Table of energy above the bulk, band gap and effective hole mass for single layers

Each row of the table corresponds to one of 10 single layers and gives its energy above the bulk, band gap and effective hole mass. The values were calculated with r2SCAN+rVV10 using the unnamed code.

```json
[
  {"crystal": "ZnGeSn2O4", "energy above the bulk (J/m²)": 0.39, "band gap (eV)": 2.736, "hole mass (mₑ)": 4.7},
  {"crystal": "MgMn2O8", "energy above the bulk (J/m²)": 0.34, "band gap (eV)": 2.096, "hole mass (mₑ)": 2.0},
  {"crystal": "Th2SeS5", "energy above the bulk (J/m²)": 0.27, "band gap (eV)": 1.992, "hole mass (mₑ)": 0.7},
  {"crystal": "CoMoTeO6", "energy above the bulk (J/m²)": 0.55, "band gap (eV)": 1.651, "hole mass (mₑ)": 5.9},
  {"crystal": "WMoO6", "energy above the bulk (J/m²)": 0.43, "band gap (eV)": 1.621, "hole mass (mₑ)": 1.2},
  {"crystal": "V2MoO8", "energy above the bulk (J/m²)": 0.49, "band gap (eV)": 1.590, "hole mass (mₑ)": 5.8},
  {"crystal": "Ag2WSe4", "energy above the bulk (J/m²)": 0.31, "band gap (eV)": 1.317, "hole mass (mₑ)": 0.5},
  {"crystal": "MoTe4Br", "energy above the bulk (J/m²)": 0.30, "band gap (eV)": 1.254, "hole mass (mₑ)": 0.7},
  {"crystal": "PtSn2Se3S3", "energy above the bulk (J/m²)": 0.29, "band gap (eV)": 1.252, "hole mass (mₑ)": 0.4},
  {"crystal": "BiSbTe3", "energy above the bulk (J/m²)": 0.31, "band gap (eV)": 1.025, "hole mass (mₑ)": 0.4}
]
```

Of all entries, ZnGeSn2O4 has the largest band gap, at 2.736 eV, while BiSbTe3 has the smallest band gap, at 1.025 eV. The effective hole masses and band gaps in the table broadly rise together, so that a crystal with a larger effective hole mass usually also has a larger band gap. One departure from this trend is V2MoO8: its effective hole mass of 5.8 mₑ is larger than that of Th2SeS5 (0.7 mₑ), yet its band gap, 1.590 eV, is smaller than the 1.992 eV of Th2SeS5. Splitting the table into the 5 crystals that contain oxygen and all others gives mean band gaps of 1.939 eV and 1.368 eV, respectively.